The table below lists the maximum gap near the Fermi level and maximum atomic spin moment of 9 point defects in crystals that contain indium, calculated with LAK in VASP 6.6.1. All structures were first relaxed with PBEsol and then used unchanged in the calculations.

```
crystal,crystal structure,defect,max. gap near the Fermi level (eV),max. spin moment of an atom (μB)
InTlSe2,I4/mcm,25% Mg,0.40,0.099
Ga2InN3,I-4m2,"Ga vacancy, cell of 29 atoms",0.41,0.561
AlGaIn2N4,I-4,"In vacancy (site 1 of 2), +1.5% biaxial strain in the (001) plane, cell of 31 atoms",0.42,0.189
GaIn3N4,P3m1,"In vacancy (site 1 of 3), cell of 31 atoms",0.49,0.564
Sc2InN3,C2/m,25% Pb,1.03,0.181
ScInCu2O4,R-3m,"Cu-on-In antisite, cell of 32 atoms",1.07,0.843
ScInCdO4,R3m,"Cl-doped, cell of 28 atoms",1.76,0.165
InGaZnO4,R3m,"In vacancy, cell of 27 atoms",2.01,0.485
InF3,R-3c,"Pb-doped, −1.5% biaxial strain in the (0001) plane, cell of 32 atoms",2.45,0.364
```

In terms of maximum atomic spin moment, the extremes are the Cu-on-In antisite in ScInCu2O4 (0.843 μB) and InTlSe2 with 25% Mg (0.099 μB). In this table, the maximum atomic spin moment and the maximum gap near the Fermi level show no clear relationship.